For each of 11 crystals of space group Cm that contain arsenic, the heat capacity at 300 K and longitudinal speed of sound given in the table were obtained from PBEsol calculations carried out with VASP.

```
crystal      isobaric heat capacity at 300 K (J/(K·mol of atoms))  longitudinal speed of sound (km/s)
Ba2Mg4Bi3As                                                 24.34                               3.537
Ba2Mg4Sb3As                                                 24.14                               4.184
Ba2Mg4BiAs3                                                 24.04                               4.238
Ba2Mg4SbAs3                                                 23.96                               4.536
Mg6SbAs3                                                    23.95                               4.715
Mg6BiAs3                                                    23.75                               4.216
Ga3SbAsP                                                    23.11                               4.861
Nb2As3P                                                     22.80                               6.269
NbAsP                                                       22.39                               6.635
Al3SbAsP                                                    21.93                               5.763
Nb2AsP3                                                     21.91                               7.038
```

- Among the crystals in the table, Nb2AsP3 has the highest longitudinal speed of sound, at 7.038 km/s, and Ba2Mg4Bi3As has the lowest longitudinal speed of sound, at 3.537 km/s.
- On the whole, a higher longitudinal speed of sound is accompanied by a lower heat capacity at 300 K.
- Ba2Mg4SbAs3 and Mg6BiAs3 go against this tendency. Ba2Mg4SbAs3 has the higher longitudinal speed of sound of the two (4.536 km/s against 4.216 km/s). Yet its heat capacity at 300 K is higher: 23.96 J/(K·mol of atoms) against 23.75 J/(K·mol of atoms).
- Taking separately the 3 crystals that contain niobium, one finds a mean longitudinal speed of sound of 6.647 km/s for them and of 4.506 km/s for the rest.